Calculated minimum direct gap and lattice parameter a for crystals of space group P-42m that contain oxygen

The table below lists the minimum direct gap and lattice parameter a of 12 crystals of space group P-42m that contain oxygen, calculated with PBE in VASP.

```
crystal        minimum direct gap (eV)   a (Å)
MgZn2SnO4                         0.98  4.8590
ZrTiGe2O8                         1.47  4.7987
NaLaTi4Pb2O12                     1.81  5.5404
NaSr2LaTi4O12                     1.85  5.5199
Hf2TiSnO8                         3.22  5.1399
Zr2HfTiO8                         3.37  5.1010
ZrHf2TiO8                         3.37  5.0788
Zr2HfGeO8                         3.84  5.0908
ZrHf2SnO8                         3.85  5.1349
ZrHf2GeO8                         3.93  5.0710
Zr3HfO8                           4.21  5.1113
ZrHf3O8                           4.49  5.0873
```

Within this set, the lattice parameter a shows no evident dependence on the minimum direct gap. A comparison of group means shows that the 8 crystals that contain zirconium average 5.0592 Å in lattice parameter a, and the others 5.2648 Å. The largest lattice parameter a in the table belongs to NaLaTi4Pb2O12 (5.5404 Å), whereas the smallest lattice parameter a is found for ZrTiGe2O8 (4.7987 Å).